All entries in the table below, the outward shift of the neighbours and maximum shift of a host atom of 16 point defects in crystals that contain nitrogen, are results of calculations with MACE-MPA-0+D3(BJ) performed in MACE 0.3.16.

```
crystal    crystal structure                                               defect  mean outward shift of neighbours (Å)  max. shift of a host atom (Å)
Si3Ge3N8                 P-6           N vacancy (next to 3 Si), cell of 27 atoms                                -0.087                           0.09
Al5InN6                   Cm            N vacancy (site 5 of 6), cell of 23 atoms                                -0.045                           0.10
YScAlInN4               P2/m                         Sc vacancy, cell of 31 atoms                                 0.108                           0.12
Sc3InN4               I4/mmm  N vacancy (next to 2 In and 4 Sc), cell of 31 atoms                                 0.037                           0.13
Si3N4                 P6_3/m                         Si vacancy, cell of 27 atoms                                 0.088                           0.13
ScAlInN3               P-3m1                         Sc vacancy, cell of 47 atoms                                 0.097                           0.15
SiGe5N8                  I-4  N vacancy (next to 2 Ge and 1 Si), cell of 27 atoms                                -0.049                           0.16
Ge3N4                   P31c           Ge vacancy (site 2 of 2), cell of 27 atoms                                -0.085                           0.16
Si5GeN8                   Pm           Si vacancy (site 3 of 5), cell of 27 atoms                                 0.097                           0.17
Ga3InN4                 P3m1            N vacancy (site 1 of 4), cell of 31 atoms                                -0.119                           0.19
Zr3Sn3N8                R-3m           Zr vacancy (6-fold site), cell of 27 atoms                                 0.174                           0.19
LaSc3N4                 Cmmm           Sc vacancy (site 2 of 2), cell of 31 atoms                                 0.163                           0.21
Al2GaN3                   Cm           Ga vacancy (site 2 of 2), cell of 35 atoms                                 0.145                           0.22
ScInN2                Pmn2_1                         Sc vacancy, cell of 31 atoms                                 0.218                           0.26
Al3GaB2N6               P31m                   Ga-on-B antisite, cell of 36 atoms                                 0.261                           0.28
YScInN3                 Cmmm                         Sc vacancy, cell of 23 atoms                                 0.180                           0.29
```

In this set, no crystal exceeds the Sc vacancy in YScInN3 in maximum shift of a host atom (0.29 Å), and none falls below the N vacancy in Si3Ge3N8 (0.09 Å). As a rule, crystals with a larger outward shift of the neighbours also tend to have a larger maximum shift of a host atom, though the tendency is not strict. A counterexample is provided by the Sc vacancy in YScAlInN4 and the N vacancy in Ga3InN4. With an outward shift of the neighbours of 0.108 Å, the Sc vacancy in YScAlInN4 lies above the N vacancy in Ga3InN4 at -0.119 Å, but its maximum shift of a host atom, at 0.12 Å, is smaller than the 0.19 Å found for the N vacancy in Ga3InN4.